**Calculated densities of states near the Fermi level, crystals of space group P4/mmm**

Below: densities of states near the Fermi level for 14 crystals of space group P4/mmm, as calculated with LDA in CP2K 2026.2. The crystal structures had been relaxed with PBE before these calculations. Unlike the other columns, the mean atomic mass followed directly from the formula.

| crystal | mean atomic mass (u) | DOS within 0.2 eV of the Fermi level (states/eV per atom) |
|---|---|---|
| AlCu2Mo | 62.51 | 0.30 |
| Ca2CuSbO4 | 41.18 | 0.21 |
| CoNiSi4 | 38.33 | 0.20 |
| Fe2CoNi | 57.33 | 1.19 |
| ZnFeCo2 | 59.77 | 0.85 |
| Zn2GaNi3 | 62.76 | 0.52 |
| TiAl | 37.42 | 0.90 |
| LaYNi2O6 | 44.12 | 0.28 |
| Mg2Mn2N | 34.50 | 0.79 |
| Mg4CdAg5 | 74.90 | 0.27 |
| LaYTi2O6 | 41.95 | 0.37 |
| La2TiFeO6 | 47.75 | 0.30 |
| TiMo5 | 87.94 | 0.54 |
| Mn2CoNi | 56.88 | 0.67 |

Of the crystals in the table, Fe2CoNi had the highest density of states near the Fermi level (1.19 states/eV per atom) and CoNiSi4 the lowest density of states near the Fermi level (0.20 states/eV per atom). No clear tendency linked the mean atomic mass to the density of states near the Fermi level among these crystals. Mean density of states near the Fermi level: 0.29 states/eV per atom for the 4 crystals that contain oxygen, 0.62 states/eV per atom for the others.